Films with (010) faces that contain cobalt, calculated mean nearest-neighbour distance and net spin moment per atom

The mean nearest-neighbour distance and net spin moment per atom given here for 12 films with (010) faces that contain cobalt were calculated, with PBE as the method and the unnamed code as the code.

| crystal | crystal structure | film | mean nearest-neighbour distance (Å) | net moment per atom (μB) |
|---|---|---|---|---|
| Na2CoRuO4(010) | C2/m | 7.6 Å | 2.0405 | 0.6 |
| CoAs(010) | Pnma | 7.0 Å | 2.2896 | 0.1 |
| Fe2CoPt(010) | Immm | 8.5 Å | 2.4765 | 2.0 |
| Na2CoSnO4(010) | C2/m | 4.7 Å | 2.0550 | 0.5 |
| Al6CoIr5(010) | Cmmm | 12.7 Å | 2.5276 | 0.0 |
| Fe3CoNiPt(010) | Amm2 | 7.4 Å | 2.4923 | 1.9 |
| Fe3Co2Pt(010) | Cmmm | 17.5 Å | 2.4954 | 2.1 |
| Fe2CoNi(010) | Cm | 6.3 Å | 2.3993 | 2.0 |
| Fe5Co(010) | Cmmm | 4.0 Å | 2.4064 | 2.5 |
| Fe6CoCu(010) | – | 8 Å, Cu at the surface | 2.4345 | 2.2 |
| Fe6CoPd(010) | – | 8 Å, Pd at the surface | 2.4294 | 2.2 |
| Fe3Co(010) | – | 8 Å, Co at the surface | 2.4273 | 2.4 |

The largest mean nearest-neighbour distance belongs to Al6CoIr5(010), at 2.5276 Å. The smallest belongs to Na2CoRuO4(010), at 2.0405 Å. The mean nearest-neighbour distance does not follow the net spin moment per atom in any clear way in this set.